The table below lists the work function and density of states near the Fermi level of 19 films that contain vanadium, which I calculated with LDA in CP2K 2026.2. I did not relax the structures with the method used for these numbers. They were relaxed with PBEsol first.

| crystal | crystal structure | film | work function (eV) | DOS within 0.2 eV of the Fermi level (states/eV per atom) |
|---|---|---|---|---|
| Ti8V4C3O3(110) | – | 7 Å, V at the surface | 3.654 | 0.78 |
| TiVN2(110) | P4/mmm | 6.2 Å | 3.793 | 0.66 |
| V2C(010) | Pbcn | 5.7 Å | 3.823 | 1.04 |
| Ti2VCN2(11-20) | P3m1 | 8.9 Å | 3.877 | 0.41 |
| TiV2C2(11-20) | – | 7 Å, Ti at the surface | 3.898 | 0.69 |
| TiVSi2(010) | Cmmm | 6.3 Å | 4.180 | 0.81 |
| YVAl6(100) | I4mm | 8.0 Å | 4.326 | 0.59 |
| VSb2(101) | I4/mcm | 8.4 Å | 4.474 | 0.81 |
| VAl3(100) | I4/mmm | 7.5 Å | 4.620 | 0.68 |
| VNi2(010) | Immm | 5.3 Å | 4.690 | 1.72 |
| Ti2VSi3(010) | Amm2 | 5.6 Å | 4.742 | 0.81 |
| VMoC(100) | I-4m2 | 6.2 Å | 4.768 | 0.90 |
| VC(001) | rock salt | 10.3 Å | 4.774 | 0.56 |
| TiVSi2Ge2(110) | F222 | 6.2 Å | 4.785 | 0.62 |
| VCoSi(010) | Pnma | 7.0 Å | 4.981 | 1.28 |
| V3B4(100) | Immm | 7.4 Å | 4.993 | 0.44 |
| V2CoSe4(010) | C2/m | 6.7 Å | 5.043 | 0.73 |
| V5Se2O8(100) | – | 11 Å, Se at the surface | 5.234 | 0.48 |
| VO2(100) | – | 11 Å, O at the surface | 6.182 | 0.52 |

In this set, knowing the work function of a crystal tells me little about its density of states near the Fermi level. The 7 crystals that contain titanium have a mean work function of 4.133 eV, the others one of 4.826 eV.